The table lists net spin moment per atom and density for 14 crystals that contain oxygen, calculated with r2SCAN in VASP. The mean atomic mass column comes from the formula, not from the calculations.

| crystal | structure | net moment per atom (μB) | density (g/cm³) | mean atomic mass (u) |
|---|---|---|---|---|
| TiVO4 | I-4m2 | 0.17 | 4.063 | 27.13 |
| BaFe2P2O8 | P-1 | 0.62 | 4.572 | 33.77 |
| Al2CuO4 | Imma | 0.14 | 4.588 | 25.93 |
| TiNbV2O8 | Pm | 0.25 | 4.789 | 30.89 |
| Ca2LaRuO6 | R-3 | 0.30 | 4.913 | 41.61 |
| CrFe2O4 | Imma | 0.41 | 5.172 | 32.53 |
| Cr2O3 | R-3c | 0.00 | 5.213 | 30.40 |
| CaRuO3 | I4/mcm | 0.40 | 5.465 | 37.83 |
| InCuSn2O6 | Amm2 | 0.01 | 6.336 | 51.18 |
| TiTaO4 | I-4m2 | 0.14 | 6.457 | 48.80 |
| TaVO4 | I4_1md | 0.33 | 7.385 | 49.31 |
| ScFeBi2O6 | R-3 | 0.50 | 7.749 | 61.48 |
| RuPbO3 | I4/mcm | 0.38 | 9.554 | 71.25 |
| CoWPb2O6 | Fm-3m | 0.30 | 9.918 | 75.32 |

Of all entries, CoWPb2O6 has the highest density, 9.918 g/cm³, and TiVO4 the lowest density, 4.063 g/cm³. Mean atomic mass tends to be higher where density is higher. One exception: the density of Cr2O3 is higher than that of BaFe2P2O8, 5.213 g/cm³ against 4.572 g/cm³, yet its mean atomic mass, 30.40 u, is lower than 33.77 u. The lower density of BaFe2P2O8 comes from a larger volume per atom (12.263 Å³, against 9.682 Å³ for Cr2O3), which more than makes up for its heavier atoms.